### Computed mean nearest-neighbour distance and minimum optical phonon frequency for crystals that contain oxygen

Below are 13 crystals that contain oxygen, each with its mean nearest-neighbour distance and minimum optical phonon frequency as calculated with MACE-MPA-0 in MACE.

| crystal | mean nearest-neighbour distance (Å) | min. optical phonon at Γ (cm⁻¹) |
|---|---|---|
| Sc2PbB2O7 (R32) | 1.614 | 41.44 |
| In2Si3O9 (P6_3/mcm) | 1.723 | 88.90 |
| LuYAl2O6 (P-3m1) | 1.940 | 95.71 |
| MgCoO2 (Pmn2_1) | 1.973 | 98.99 |
| CaCu3Os4O12 (Im-3) | 2.023 | 93.21 |
| LaYAl2O6 (Fm-3m) | 2.041 | −224.72 |
| Ta2PbO6 (R3) | 2.044 | −32.70 |
| TaPb2BiO6 (Pmm2) | 2.095 | −116.72 |
| MgCdSn2O4 (Imm2) | 2.103 | 44.43 |
| Hf2Pb3O7 (I4/mmm) | 2.204 | −90.71 |
| Sr2PbO3 (Immm) | 2.330 | −164.50 |
| CsAsO2 (P6_3/mmc) | 2.456 | −240.68 |
| Ba4MgO5 (I4/m) | 2.462 | −234.27 |

Ba4MgO5 has the largest mean nearest-neighbour distance in the table, at 2.462 Å, and Sc2PbB2O7 the smallest, at 1.614 Å. Where the minimum optical phonon frequency is higher, the mean nearest-neighbour distance is mostly smaller. The tendency does not hold between MgCoO2 and Sc2PbB2O7: the minimum optical phonon frequency is 98.99 cm⁻¹ for MgCoO2 and 41.44 cm⁻¹ for Sc2PbB2O7, but the mean nearest-neighbour distance is 1.973 Å for MgCoO2 and 1.614 Å for Sc2PbB2O7, so MgCoO2 has the larger mean nearest-neighbour distance. Another exception involves MgCdSn2O4 and LaYAl2O6. The minimum optical phonon frequency of MgCdSn2O4 is higher than that of LaYAl2O6, at 44.43 cm⁻¹ versus −224.72 cm⁻¹, but its mean nearest-neighbour distance of 2.103 Å is larger than the 2.041 Å of LaYAl2O6. The phonon frequencies below follow the usual convention, in which a negative sign marks an imaginary frequency. An imaginary frequency indicates that the structure is not stable as it stands.